**The isotopically pure lattice thermal conductivity at 300 K, volume per atom and formation energy of crystals that contain aluminium**

Each row of the table is one of 10 crystals that contain aluminium. The columns give the isotopically pure lattice thermal conductivity at 300 K, volume per atom and formation energy from r2SCAN calculations. VASP was used for all of them. A caution applies here. The calculations say nothing about whether each crystal can be made. Some are known only on paper.

| crystal | lattice thermal conductivity at 300 K, single isotopes (W/(m K)) | volume per atom (Å³) | formation energy (eV/atom) |
|---|---|---|---|
| AlGaIn2Sb4 (P-4m2) | 14.93 | 32.084 | -0.229 |
| GaAlSb2 (Pmn2_1) | 36.81 | 29.221 | -0.239 |
| AlInAs2 (R3m) | 25.23 | 25.545 | -0.487 |
| Al2InSbP2 (Cm) | 22.61 | 24.810 | -0.454 |
| AlGaAsP (R3m) | 50.92 | 21.569 | -0.570 |
| Al2InP2N (Imm2) | 29.78 | 18.258 | -0.685 |
| Ba2TaAlO6 (Fm-3m) | 8.76 | 12.681 | -3.343 |
| RbAlC2O6 (R-3) | 4.35 | 12.182 | -2.118 |
| AlN (R3m) | 228.48 | 10.403 | -1.677 |
| Al2O3 (R-3c) | 37.96 | 8.479 | -3.375 |

For these crystals, the volume per atom and the isotopically pure lattice thermal conductivity at 300 K appear unrelated.